**Substitution energy, change in volume per atom and distance to the site's neighbours in silicon-doped crystals that contain antimony**

The table lists substitution energy, change in volume per atom and distance to the site's neighbours for 13 silicon-doped crystals that contain antimony. All values were calculated with PBE in VASP 6.6.1.

| crystal | crystal structure | defect | substitution energy (eV) | change in volume (%) | mean distance to neighbours (Å) |
|---|---|---|---|---|---|
| HgSb2O6 | P-31m | Si-doped, cell of 27 atoms | -1.514 | -4.61 | 1.8199 |
| B2SbAs | R3m | Si-doped, cell of 28 atoms | -0.630 | -2.80 | 2.0515 |
| Ta3Sb | Pm-3n | Si-doped, cell of 32 atoms | -0.623 | -1.12 | 2.8852 |
| Li2PtSb | F-43m | Si-doped, cell of 32 atoms | 0.032 | -2.14 | 2.5330 |
| Al6Sb3As2P | P3m1 | Si-doped, cell of 48 atoms | 0.638 | -1.30 | 2.4332 |
| Sb | R-3m | Si-doped, cell of 32 atoms | 0.693 | -2.04 | 2.7262 |
| ScNiSb | half-Heusler | Si-doped, cell of 24 atoms | 0.723 | -1.62 | 2.5584 |
| Y2Pt2BiSb | R3m | Si-doped, cell of 24 atoms | 0.916 | -1.08 | 2.7390 |
| MgAgSb | P4/nmm | Si-doped, cell of 24 atoms | 1.004 | -2.03 | 2.8693 |
| AlGa4InSb6 | P3m1 | Si-doped, cell of 36 atoms | 1.102 | 0.23 | 2.6836 |
| In3SbAsN | P3m1 | Si-doped, cell of 24 atoms | 1.216 | -1.06 | 2.5479 |
| In2SbP | R3m | Si-doped, cell of 28 atoms | 1.309 | -1.27 | 2.4575 |
| Al2In3SbAs4 | R3m | Si-doped, cell of 30 atoms | 1.704 | 0.25 | 2.5381 |

- Crystals with a higher substitution energy mostly have a larger change in volume per atom as well. The trend is not strict.
- Not every crystal fits. Si-doped MgAgSb has a higher substitution energy than Si-doped Ta3Sb (1.004 eV against -0.623 eV), but a smaller change in volume per atom (-2.03 % against -1.12 %).
- Look also at Si-doped In2SbP and Si-doped Y2Pt2BiSb. With 1.309 eV, Si-doped In2SbP has the higher substitution energy of the two, while Si-doped Y2Pt2BiSb has 0.916 eV. In change in volume per atom, though, Si-doped In2SbP comes out smaller, with -1.27 % against -1.08 % for Si-doped Y2Pt2BiSb.

For these defects, the charge is zero. Their energies are given for exchange of atoms with the pure elements.